Calculated band gaps of crystals that contain mercury

I used VASP 6.6.1 with G0W0@PBEsol to calculate the band gaps of 10 crystals that contain mercury. The table collects the results. Before the calculations, the crystal structures had been relaxed with PBEsol. The mean atomic mass in the table is not a calculated result. It follows from the formula.

```
crystal           structure  band gap (eV)  mean atomic mass (u)
Cd2HgF6               P-3m1          3.988                 59.93
AlGaHgSe2              C2/m          1.865                 91.05
ZnCdHgTe3              Imm2          0.851                126.86
HgTe                 P3_121          0.579                164.09
MgHgS2                  R3m          1.484                 72.25
HgSO4                 F-43m          4.589                 49.44
AlGaHgS4                I-4          2.915                 60.79
CsHgF3     cubic perovskite          2.512                 78.10
Al2HgSe2               R-3m          1.897                 82.50
HgS                  P3_121          1.672                116.33
```

In most pairs of crystals, the one with the larger band gap has the lower mean atomic mass. I note AlGaHgSe2 and MgHgS2 as one departure from the rule. The band gap of AlGaHgSe2 (1.865 eV) is larger than that of MgHgS2 (1.484 eV), and still its mean atomic mass, 91.05 u, is higher than 72.25 u. The band gap ranges from 0.579 eV for HgTe to 4.589 eV for HgSO4.

These results say nothing about whether each crystal can be made. Some of the crystals have so far been described only on paper.